### Density of states near the Fermi level and volume per atom of crystals of three elements

For 15 crystals of three elements, the density of states near the Fermi level and volume per atom were calculated with optB88-vdW, using CP2K. The results are gathered in the table below.

| crystal | structure | DOS within 0.2 eV of the Fermi level (states/eV per atom) | volume per atom (Å³) |
|---|---|---|---|
| PtSeS | I2_12_12_1 | 0.66 | 21.0 |
| TaNbC2 | P-6m2 | 0.40 | 11.3 |
| ZrMoC2 | R-3m | 0.33 | 11.6 |
| TaNbC2 | R-3m | 0.34 | 11.2 |
| NbNiSi4 | F222 | 0.74 | 14.3 |
| Ta2RuN3 | P-6 | 0.70 | 11.5 |
| TiNbN2 | P-6m2 | 0.47 | 10.2 |
| Ti2CS | P6_3/mmc | 0.28 | 12.6 |
| Hf2InC | P6_3/mmc | 0.24 | 17.6 |
| PtSnSe4 | P-3m1 | 0.16 | 24.3 |
| LiRh2As | Heusler | 0.63 | 13.3 |
| ZrTiSi2 | Pmmm | 0.54 | 16.7 |
| Li2CuAs | P6_3/mmc | 0.07 | 15.3 |
| Hf2TiC3 | I4/mmm | 0.14 | 11.8 |
| Al2CuIr | P6_3mc | 0.43 | 15.0 |

The density of states near the Fermi level of NbNiSi4, 0.74 states/eV per atom, is the highest in the table, while that of Li2CuAs, 0.07 states/eV per atom, is the lowest. If we compare the volume per atom with the density of states near the Fermi level, no clear pattern appears in this set of crystals. Although ZrMoC2 and Ta2RuN3 differ little in volume per atom (11.6 Å³ against 11.5 Å³), their densities of states near the Fermi level are clearly apart: 0.33 states/eV per atom against 0.70 states/eV per atom.